## Formation energy and density for a set of crystals of space group P-1

Below are the formation energy and density for 13 crystals of space group P-1, calculated with MACE-MPA-0 as implemented in MACE 0.3.16. The mean atomic mass in the table is not a calculated result but follows directly from the formula.

```
crystal,formation energy (eV/atom),density (g/cm³),mean atomic mass (u)
Mg6ZnCdS8,-1.18,3.34,36.26
PdPtAs4,-0.31,8.15,100.20
ReSb4,0.22,8.41,134.65
MgGe2O5,-2.08,4.91,31.20
ScTaO4,-3.34,7.08,48.32
CoCuAs4,-0.05,6.57,70.36
Pb2B2O5,-2.05,6.28,57.34
K4SnO4,-1.65,2.95,37.68
TaAlO4,-3.10,6.22,45.32
LuGaAg2O4,-1.89,7.74,65.55
Li4SnO4,-1.94,3.57,23.39
Na4SnO4,-1.69,3.25,30.52
TiGeSn2O8,-2.12,5.92,40.49
```

There is a general tendency for the density to be higher where the mean atomic mass is higher, with some exceptions. One pair that goes against the trend is K4SnO4 and Li4SnO4. The mean atomic mass is 37.68 u for K4SnO4 and 23.39 u for Li4SnO4, while the density is 2.95 g/cm³ and 3.57 g/cm³, so the density of K4SnO4 is lower despite its higher mean atomic mass. Even with heavier atoms, K4SnO4 is less dense than Li4SnO4, because the atoms in K4SnO4 take up more room (21.2 Å³ per atom against 10.9 Å³). Density is mean atomic mass divided by volume per atom, so the volume difference is what decides it. Of all the entries, ReSb4 shows the highest density (8.41 g/cm³) and K4SnO4 the lowest (2.95 g/cm³). Taking only the 4 crystals that contain tin, the average density is 3.92 g/cm³, compared with 6.52 g/cm³ for those that do not. Going down the group in the series Li4SnO4 3.57 g/cm³, Na4SnO4 3.25 g/cm³, K4SnO4 2.95 g/cm³, the density falls at every step.